The mean nearest-neighbour distance and formation energy given here for 10 crystals that contain lithium are computed values. They come from SevenNet-l3i5 calculations carried out with SevenNet. Unlike the other columns, the mean atomic mass is not computed. It is fixed by the composition.

```
crystal,mean atomic mass (u),mean nearest-neighbour distance (Å),formation energy (eV/atom)
LiZr2AlO6 (Pmm2),31,1.995,-2.7633
LiMg2In2Ni3 (P-4m2),58,2.687,-0.2391
LiLaTi4Pb2O12 (I4/mmm),47,2.116,-2.6377
CaLi2ZrS4 (Pc),34,2.576,-1.5876
Li2TiO3 (C2/c),18,2.013,-2.6415
NaLiTe2 (P3m1),71,2.952,-0.6838
LiCuB2C2 (P-3m1),19,1.842,-0.0649
Li4Mg2SnPb (R-3m),50,2.894,-0.2854
Li2Y (cubic Laves),34,3.075,0.0881
LiMnAs (P4/nmm),46,2.501,-0.4531
```

Sorting by mean atomic mass roughly sorts the crystals by mean nearest-neighbour distance as well. Where the mean atomic mass is higher, the mean nearest-neighbour distance is usually larger. An example against the trend is LiMg2In2Ni3. Its mean atomic mass of 58 u exceeds the 34 u of Li2Y. Its mean nearest-neighbour distance of 2.687 Å is nonetheless smaller than that of Li2Y, which is 3.075 Å. LiLaTi4Pb2O12 and CaLi2ZrS4 form another exception. The mean atomic mass of LiLaTi4Pb2O12 (47 u) is higher than that of CaLi2ZrS4 (34 u). The mean nearest-neighbour distance of LiLaTi4Pb2O12 (2.116 Å) is, however, smaller than that of CaLi2ZrS4 (2.576 Å). Of all crystals listed, Li2Y has the largest mean nearest-neighbour distance (3.075 Å). LiCuB2C2 has the smallest mean nearest-neighbour distance (1.842 Å).